**Computed density, mean nearest-neighbour distance and formation energy for a set of crystals that contain lanthanum**

Listed below are 9 crystals that contain lanthanum with their density, mean nearest-neighbour distance and formation energy, as obtained from SevenNet-0+D3(BJ) calculations in SevenNet 0.13.0. The mean atomic mass listed in the table follows from the formula of each crystal rather than from the computed results.

| crystal | structure | density (g/cm³) | mean nearest-neighbour distance (Å) | mean atomic mass (u) | formation energy (eV/atom) |
|---|---|---|---|---|---|
| LaLuO3 | I4/mcm | 8.4 | 2.2143 | 72 | -3.57 |
| LaAl2BiO6 | P4_2/mcm | 7.7 | 2.0182 | 50 | -2.83 |
| LiLa4AuO8 | Cmmm | 7.5 | 2.0988 | 63 | -2.72 |
| LaInO3 | Pnma | 7.1 | 2.2197 | 60 | -2.64 |
| Li6LaYBi4 | P2/m | 6.8 | 2.8536 | 92 | -0.75 |
| La3YAl4O12 | Im-3m | 6.3 | 2.0355 | 40 | -3.43 |
| LaY5Nb2O14 | C2/m | 5.6 | 2.1093 | 45 | -3.38 |
| LaYGeI2 | R3m | 5.2 | 3.0537 | 111 | -1.48 |
| LaY2ScO6 | R3 | 5.2 | 2.1961 | 46 | -3.58 |

The mean nearest-neighbour distance ranges from 2.0182 Å for LaAl2BiO6 to 3.0537 Å for LaYGeI2. Crystals with a higher mean atomic mass tend to have a larger mean nearest-neighbour distance as well. Against this tendency, the mean nearest-neighbour distance of LaAl2BiO6 (2.0182 Å) is smaller than that of LaY5Nb2O14 (2.1093 Å), even though the mean atomic mass of LaAl2BiO6 (50 u) is higher than that of LaY5Nb2O14 (45 u).